**Sheets that contain selenium: mean nearest-neighbour distance, band gap, interlayer binding energy and layer spacing**

This table covers 8 sheets that contain selenium. Listed are mean nearest-neighbour distance, band gap, interlayer binding energy and layer spacing, calculated at the PBE+D3(BJ) level with the unnamed code.

| crystal | form | mean nearest-neighbour distance (Å) | band gap (eV) | binding energy of the two layers (J/m²) | layer spacing (Å) |
|---|---|---|---|---|---|
| HfSe2 | turned 180°, Se over a deeper Se | 2.673 | 0.411 | 0.382 | 6.197 |
| GaInSe2 | turned 180°, Se over In | 2.571 | 1.046 | 0.293 | 8.210 |
| InSe | parallel, Se over In | 2.661 | 1.038 | 0.299 | 8.325 |
| GaSe | turned 180°, Se over Ga | 2.460 | 1.523 | 0.293 | 7.986 |
| WSeS | parallel, S over a hollow | 2.454 | 0.962 | 0.536 | 6.258 |
| BiSbSe3 | turned 180°, Se over Bi | 2.861 | 0.426 | 0.381 | 9.602 |
| ZnSnSe2 | parallel, Se over Zn | 2.564 | 0.634 | 0.315 | 7.855 |
| GeSeS | parallel, Se over Ge | 2.478 | 0.000 | 0.321 | 5.986 |

Band gap generally runs against interlayer binding energy: crystals whose interlayer binding energy is higher mostly have a smaller band gap. An exception: WSeS has an interlayer binding energy of 0.536 J/m² against 0.321 J/m² for GeSeS, so the higher value, but a band gap of 0.962 eV against 0.000 eV, which is larger. ZnSnSe2 (interlayer binding energy 0.315 J/m², band gap 0.634 eV) and GeSeS (interlayer binding energy 0.321 J/m², band gap 0.000 eV) match closely in interlayer binding energy but not in band gap.